**Computed values of surface energy and mean nearest-neighbour distance for films that contain sulfur**

I used UPET 0.3.1 with PET-OMat-S to calculate the surface energy and mean nearest-neighbour distance of 11 films that contain sulfur. The table collects the results.

```
crystal	crystal structure	film	surface energy (J/m²)	mean nearest-neighbour distance (Å)
Zn2CdHgS4(11-20)	P3m1	6.0 Å	0.28	2.37
CdHg4S5(100)	Imm2	4.2 Å	0.15	2.49
TiFeS2(10-10)	P-3m1	5.8 Å	0.47	2.37
MgPbSeS(11-20)	R3m	8.1 Å	0.29	2.56
CdPbTeS(11-20)	R3m	4.2 Å	0.07	2.63
FeAsS(010)	P2_1/c	5.6 Å	1.04	2.21
Nb2CS(11-20)	P6_3/mmc	6.5 Å	1.84	2.25
Bi2SO2(100)	Pnnm	7.6 Å	0.40	2.30
ZnHgS2(11-20)	P3m1	7.9 Å	0.17	2.36
Hg2SeS(11-20)	P3m1	8.7 Å	0.09	2.54
Rb2S(111)	antifluorite	13.6 Å	0.15	3.40
```

The surface energy ranges from 0.07 J/m² for CdPbTeS(11-20) to 1.84 J/m² for Nb2CS(11-20). Where the surface energy is higher, the mean nearest-neighbour distance tends to be smaller. I note MgPbSeS(11-20) and CdHg4S5(100) as one departure from the rule. The surface energy of MgPbSeS(11-20) (0.29 J/m²) is higher than that of CdHg4S5(100) (0.15 J/m²), and still its mean nearest-neighbour distance, 2.56 Å, is larger than 2.49 Å.